The table below lists 12 crystals of space group C222 that contain oxygen together with their minimum optical phonon frequency and lattice parameter b, all of which were calculated with MACE-MPA-0+D3(BJ) in MACE 0.3.16.

```
crystal    min. optical phonon at Γ (cm⁻¹)  b (Å)
Ge2CO6                             -175.83   8.62
Si2CO6                             -168.39   8.19
Ge2SnO6                            -109.03   9.74
Hf2GeO6                             -78.16  10.06
Ti2SnO6                             -74.88  10.22
Ti2GeO6                             -67.83   9.68
Zr2GeO6                             -59.95  10.19
Zr2HfSiO8                            68.02  10.18
Zr3TiO8                              75.28  10.51
Zr3GeO8                              81.44  10.46
Zr3HfO8                              95.61  10.68
Zr2HfSnO8                            98.90  10.69
```

Crystals with a larger lattice parameter b tend to have a higher minimum optical phonon frequency as well, although this is a tendency rather than a strict rule. Compare Hf2GeO6 with Ti2GeO6: Hf2GeO6 has the larger lattice parameter b, 10.06 Å against 9.68 Å, while its minimum optical phonon frequency of -78.16 cm⁻¹ is lower than the -67.83 cm⁻¹ of Ti2GeO6. Any mode listed here with a negative frequency is in fact imaginary, and so the structure, in the form tabulated, is not a stable one.